## Calculated density, volume per atom, formation energy and band gap of crystals of space group I-42m

Using r2SCAN as implemented in the unnamed code, the density, volume per atom, formation energy and band gap were computed for 9 crystals of space group I-42m. The table summarizes these values.

```
crystal,density (g/cm³),volume per atom (Å³),formation energy (eV/atom),band gap (eV)
In2HgTe4,6.191,36.0,-0.41,0.87
Li2HgPbTe4,5.729,33.8,-0.52,0.23
Ge4SnPb3,6.878,31.1,0.18,0.00
Ga4Sn3Pb,7.349,23.8,0.17,0.00
Ga4GeSn3,6.686,22.0,0.17,0.00
CaRu4Sn6,8.228,21.2,-0.27,0.00
Be2GaCuS4,3.532,16.4,-0.96,2.48
BaZr2SnO6,6.184,14.4,-3.06,3.04
Hf3NbO8,9.491,11.0,-3.44,0.00
```

- Among the crystals in the table, Hf3NbO8 has the highest density, at 9.491 g/cm³, and Be2GaCuS4 the lowest, at 3.532 g/cm³.
- The density and the band gap tend to move in opposite directions: most crystals with a higher density have a smaller band gap.
- A case that does not fit is that of In2HgTe4 and Li2HgPbTe4. The density is 6.191 g/cm³ for In2HgTe4 and 5.729 g/cm³ for Li2HgPbTe4, and the band gap is 0.87 eV and 0.23 eV, so the crystal with the higher density here has the larger band gap.
- Although In2HgTe4 and BaZr2SnO6 are almost equal in density, at 6.191 g/cm³ and 6.184 g/cm³, their band gap differs markedly: 0.87 eV against 3.04 eV.

These calculations say nothing about whether every crystal listed can actually be made, and some exist only on paper.